This table holds calculated mean nearest-neighbour distance, bulk modulus and shear modulus for 8 crystals that contain sulfur. The method is Stillinger-Weber, and the program is LAMMPS. The mean atomic mass is read off the formula. It is not an output of the calculations.

| crystal | structure | mean nearest-neighbour distance (Å) | bulk modulus (GPa) | shear modulus (GPa) | mean atomic mass (u) |
|---|---|---|---|---|---|
| Hg6TeSe3S2 | C2 | 2.5870 | 54.76 | 19.39 | 136.0 |
| ZnCd6Te6S | Cm | 2.6852 | 46.27 | 21.84 | 109.8 |
| Zn3Hg2S5 | R3m | 2.3853 | 86.03 | 27.70 | 75.8 |
| Zn3Cd2TeS4 | Imm2 | 2.4298 | 75.93 | 28.81 | 67.7 |
| Cd4Se3S | P-43m | 2.5736 | 55.28 | 33.47 | 89.8 |
| Zn3CdTeSeS2 | Cm | 2.4418 | 75.63 | 33.92 | 72.4 |
| Zn4TeSeS2 | P-42m | 2.4252 | 81.39 | 34.64 | 66.5 |
| Zn3CdSeS3 | R3m | 2.3961 | 82.25 | 37.03 | 60.5 |

The shear modulus ranges from 19.39 GPa for Hg6TeSe3S2 up to 37.03 GPa for Zn3CdSeS3. Crystals with a higher shear modulus mostly have a lower mean atomic mass. Zn3Hg2S5 and Cd4Se3S are one counterexample. The shear modulus of Cd4Se3S (33.47 GPa) is higher than that of Zn3Hg2S5 (27.70 GPa), but the mean atomic mass of Cd4Se3S (89.8 u) is higher than that of Zn3Hg2S5 (75.8 u). If we group by whether the crystals contain selenium, the 5 that do average 31.69 GPa in shear modulus, and the others 26.12 GPa.